## Crystals of space group P3m1: Fermi velocity, formation energy and mean nearest-neighbour distance

The values of Fermi velocity, formation energy and mean nearest-neighbour distance shown here for 11 crystals of space group P3m1 were obtained from calculations with optB86b-vdW, run in VASP 6.6.1. The mean atomic mass depends only on the formula of a crystal and is therefore not part of the calculated results.

```
crystal   mean Fermi velocity (×10⁵ m/s)  formation energy (eV/atom)  mean nearest-neighbour distance (Å)  mean atomic mass (u)
CuAgIrRu                             4.6                       0.176                                 2.65                116.18
TaVC                                 2.6                      −0.539                                 2.09                 81.30
InCoAgPd                             2.9                       0.172                                 2.69                 97.01
TaAlCN                               2.5                      −0.586                                 1.99                 58.49
CuPtIrRu                             4.0                       0.064                                 2.64                137.98
InCuAgPd                             8.5                       0.002                                 2.71                 98.16
NbVC                                 2.3                      −0.454                                 2.09                 51.95
InNiAgPd                             4.7                       0.036                                 2.67                 96.95
InAgAuPd                             8.9                      −0.096                                 2.79                131.52
VMoC                                 4.6                      −0.362                                 2.05                 52.97
AlWCN                                3.9                      −0.327                                 1.96                 59.21
```

Of all the entries, InAgAuPd reaches the largest mean nearest-neighbour distance and AlWCN the smallest, with 2.79 Å and 1.96 Å respectively. As a rule, though not without exceptions, the mean nearest-neighbour distance is larger for crystals whose mean atomic mass is higher. A departure from this pattern is seen for CuPtIrRu and InCoAgPd. Their mean atomic masses are 137.98 u and 97.01 u, so CuPtIrRu has the higher mean atomic mass, but the mean nearest-neighbour distances are 2.64 Å and 2.69 Å, so the mean nearest-neighbour distance of CuPtIrRu is smaller. Here, too, the tendency does not hold. For AlWCN, the mean atomic mass is higher than for NbVC (59.21 u and 51.95 u), whereas the mean nearest-neighbour distance is smaller (1.96 Å and 2.09 Å).

Whether every crystal considered here can be made is not something these calculations can establish, and some exist only on paper.